We list below the formation energy and maximum zone-centre phonon frequency without LO shift of 9 crystals of space group P3m1. None of these numbers is measured: all come from MACE-MPA-0 calculations run in MACE 0.3.16. Whether all of these crystals can be made is not something these calculations reveal. Some exist only on paper.

| crystal | formation energy (eV/atom) | max. phonon at Γ, no LO shift (cm⁻¹) |
|---|---|---|
| ZrTaNbO6 | -2.8204 | 530.4 |
| Zn2CdCuO4 | -1.1531 | 485.3 |
| ZrNbN | -1.0333 | 466.4 |
| InAuPdSn | -0.3598 | 167.6 |
| ZnCoTe2 | -0.1119 | 199.3 |
| Nb2Si3C5 | -0.0795 | 781.7 |
| HfSi3C4 | -0.0785 | 778.4 |
| Ga2InBSb4 | 0.1231 | 459.9 |
| CoRhRu | 0.1286 | 238.4 |

The formation energy and the maximum zone-centre phonon frequency without LO shift do not appear to be related in any clear way here. The formation energy is highest for CoRhRu, at 0.1286 eV/atom, and lowest for ZrTaNbO6, at -2.8204 eV/atom. The mean formation energy is -1.3111 eV/atom for the 3 crystals that contain niobium and -0.2419 eV/atom for all the others.